**Crystals of space group P-62m that contain phosphorus: lattice parameter a, Debye temperature and elastic constant C13**

The table lists lattice parameter a, Debye temperature and elastic constant C13 for 8 crystals of space group P-62m that contain phosphorus, all calculated with PBEsol in VASP 6.6.1.

| crystal | a (Å) | elastic Debye temperature (K) | C13 (GPa) |
|---|---|---|---|
| SrP | 8.00 | 308 | 29.7 |
| BaNaP | 7.88 | 273 | 22.5 |
| NaSrP | 7.60 | 351 | 21.6 |
| NaCaP | 7.35 | 441 | 22.8 |
| Ca3Ag3As2P | 7.05 | 336 | 44.6 |
| CaLiP | 6.91 | 537 | 28.8 |
| CaCuP | 6.57 | 424 | 56.8 |
| LiRuP | 6.29 | 505 | 122.2 |

- On the whole, the crystals with a larger lattice parameter a are those with a lower Debye temperature, with some exceptions.
- Compare SrP with BaNaP: SrP has the larger lattice parameter a, 8.00 Å against 7.88 Å, and still its Debye temperature (308 K) is higher than that of BaNaP (273 K).
- Looking at the lattice parameter a alone, the range runs from 6.29 Å for LiRuP to 8.00 Å for SrP.
- On average, the lattice parameter a is 7.61 Å for the 3 crystals that contain sodium and 6.96 Å for the others.